Calculations with PBEsol in FLEUR supplied the densities of states near the Fermi level for the 9 crystals of space group I4/mmm that contain molybdenum listed here. The crystal structures used here had previously been relaxed with r2SCAN. The column for mean atomic mass stands apart from the others, since it is obtained from the formula alone.

```
crystal     mean atomic mass (u)  DOS within 0.2 eV of the Fermi level (states/eV per atom)
RuMo2                      97.66                                                        1.3
WMo2                      125.25                                                        0.6
W2Mo3                     131.11                                                        0.6
Nb2Mo3                     94.73                                                        0.5
Ta2Mo3                    129.95                                                        0.5
VMo2                       80.95                                                        0.5
TiTa2Mo2C5                 66.17                                                        0.4
MoGe2                      80.40                                                        0.2
MoSi2                      50.71                                                        0.1
```

The spread in density of states near the Fermi level is bounded by MoSi2, at 0.1 states/eV per atom, and RuMo2, at 1.3 states/eV per atom. There is a general tendency for the density of states near the Fermi level to be higher where the mean atomic mass is higher. The tendency does not hold everywhere. For Ta2Mo3, the mean atomic mass is 129.95 u, above the 97.66 u of RuMo2, but the density of states near the Fermi level of Ta2Mo3, 0.5 states/eV per atom, is lower than that of RuMo2, 1.3 states/eV per atom.